Lattice parameter c, lattice parameter b and band gap across crystals of space group Aem2 that contain selenium

The table below lists the lattice parameter c, lattice parameter b and band gap of 8 crystals of space group Aem2 that contain selenium, all calculated with PBE in VASP 6.6.1.

<table>
<tr><th>crystal</th><th>c (Å)</th><th>b (Å)</th><th>band gap (eV)</th></tr>
<tr><td>Li3PSeS3</td><td>10.251</td><td>8.022</td><td>2.407</td></tr>
<tr><td>ZnAl2Se4</td><td>11.014</td><td>7.945</td><td>1.809</td></tr>
<tr><td>Zn4TeSe2S</td><td>11.527</td><td>8.173</td><td>1.110</td></tr>
<tr><td>Mg2ZnHgTe3Se</td><td>12.582</td><td>9.007</td><td>0.851</td></tr>
<tr><td>In2CdSe4</td><td>11.824</td><td>8.476</td><td>0.742</td></tr>
<tr><td>In2CdTe2Se2</td><td>12.164</td><td>8.987</td><td>0.651</td></tr>
<tr><td>Cu2ZnSnSe4</td><td>11.531</td><td>8.191</td><td>0.000</td></tr>
<tr><td>GaInCu2Se4</td><td>11.587</td><td>8.189</td><td>0.000</td></tr>
</table>

As a rule of thumb for this table, a larger lattice parameter c goes along with a larger lattice parameter b, though not in every case. The tendency does not hold for ZnAl2Se4 and Li3PSeS3. Although the lattice parameter c of ZnAl2Se4 is larger (11.014 Å against 10.251 Å), its lattice parameter b is smaller than that of Li3PSeS3 (7.945 Å against 8.022 Å).